### Overview of the maximum atomic spin moment and maximum gap near the Fermi level of titanium vacancies in crystals that contain oxygen

Using GPAW 26.7.0 with r2SCAN, I obtained the maximum atomic spin moment and maximum gap near the Fermi level of 7 titanium vacancies in crystals that contain oxygen, listed in the table below.

```
crystal     crystal structure                                      defect  max. spin moment of an atom (μB)  max. gap near the Fermi level (eV)
BaTiO3                     Pm                Ti vacancy, cell of 29 atoms                             0.389                                2.24
SrCaTi2O6               I-42m                Ti vacancy, cell of 39 atoms                             0.298                                2.02
TiO2                     Pbcn                Ti vacancy, cell of 23 atoms                             0.519                                1.50
SrTiO3       cubic perovskite                Ti vacancy, cell of 34 atoms                             0.287                                2.22
Ba2SrTi3O9               Amm2  Ti vacancy (site 1 of 2), cell of 29 atoms                             0.407                                1.91
TiVO3                     R3c                Ti vacancy, cell of 39 atoms                             2.061                                0.23
BaSr2Ti3O9              P-3m1  Ti vacancy (site 1 of 2), cell of 29 atoms                             0.415                                1.26
```

Looking at the maximum atomic spin moments and maximum gaps near the Fermi level together, a larger maximum atomic spin moment is mostly accompanied by a smaller maximum gap near the Fermi level. The tendency does not hold for the Ti vacancy in BaTiO3 and the Ti vacancy in SrCaTi2O6. The maximum atomic spin moment of the Ti vacancy in BaTiO3 is larger (0.389 μB, against 0.298 μB for the Ti vacancy in SrCaTi2O6). Its maximum gap near the Fermi level is larger (2.24 eV, against 2.02 eV). The smallest maximum gap near the Fermi level in this set is that of the Ti vacancy in TiVO3 (0.23 eV), and the largest is that of the Ti vacancy in BaTiO3 (2.24 eV).